# Band gap and mean nearest-neighbour distance of crystals that contain cadmium

For 6 crystals that contain cadmium, we calculated band gap and mean nearest-neighbour distance with LDA in SIESTA. The results are in the table. Mean atomic masses come from the formulas, not from the calculations.

| crystal | structure | band gap (eV) | mean nearest-neighbour distance (Å) | mean atomic mass (u) |
|---|---|---|---|---|
| ZnAlCd | P4mm | 0.000 | 2.6385 | 68.26 |
| CdSe | P6_3/mmc | 0.000 | 2.6400 | 95.69 |
| CdAg | CsCl type | 0.000 | 2.8251 | 110.14 |
| Cd6HgPbSe8 | Pm | 0.338 | 2.6305 | 107.13 |
| Cd3SeS2 | P3m1 | 0.794 | 2.5029 | 80.05 |
| CdCl2 | Pnnm | 2.744 | 2.5768 | 61.10 |

The band gap and the mean nearest-neighbour distance mostly run against each other: a larger band gap usually means a smaller mean nearest-neighbour distance. Not all crystals follow this. CdCl2 has a larger band gap than Cd3SeS2, 2.744 eV against 0.794 eV. Its mean nearest-neighbour distance, 2.5768 Å, is still larger than the 2.5029 Å of Cd3SeS2. The band gaps here come from LDA. They are usually smaller than measured values.